**Overview of formation energy, elastic constant C12 and elastic constant C33 for crystals that contain germanium**

The table below lists the formation energy, elastic constant C12 and elastic constant C33 of 17 crystals that contain germanium, all calculated with MACE-MPA-0 in MACE 0.3.16.

\begin{tabular}{lrrr}
\hline
crystal & formation energy (eV/atom) & C12 (GPa) & C33 (GPa) \\
\hline
SrGe2 (I4/mmm) & -0.20 & 26 & 117.5 \\
CoPdGe (P6\_3/mmc) & -0.12 & 299 & 266.3 \\
Ge3SnPb2 (I-4m2) & 0.18 & 18 & 45.3 \\
Pd4Si3Ge (R3) & -0.38 & 99 & 141.0 \\
SiGe6Sn3 (R3m) & 0.06 & 43 & 103.8 \\
TiCd2GeO6 (R3) & -1.98 & 130 & 200.9 \\
Pd2Ru2SiGe (P-6m2) & -0.20 & 327 & 383.9 \\
Sr2RuGeO6 (I4/m) & -2.10 & 87 & 225.1 \\
GeSn2C (R3m) & 0.58 & 53 & 118.6 \\
ZnGeO3 (R-3) & -1.70 & 142 & 239.0 \\
Ir4Si3Ge (R3) & -0.48 & 206 & 403.7 \\
Fe3MoGe4 (R3) & -0.07 & 65 & 196.2 \\
Pd5Ge2 (R-3m) & -0.40 & 185 & 113.0 \\
LaNbGe2O8 (I-4m2) & -2.37 & 53 & 393.4 \\
LaSi2Ge2 (P-3m1) & -0.23 & 68 & 86.5 \\
LaGeAs (I-4m2) & -0.81 & 57 & 122.3 \\
Ge2Sn (P3m1) & 0.04 & 43 & 100.0 \\
\hline
\end{tabular}

There is a rough trend that the elastic constant C33 is higher where the elastic constant C12 is higher. The trend breaks for Pd5Ge2 and LaNbGe2O8. Pd5Ge2 has an elastic constant C12 of 185 GPa and LaNbGe2O8 one of 53 GPa, yet the elastic constant C33 is 113.0 GPa for Pd5Ge2 and 393.4 GPa for LaNbGe2O8, so lower for Pd5Ge2.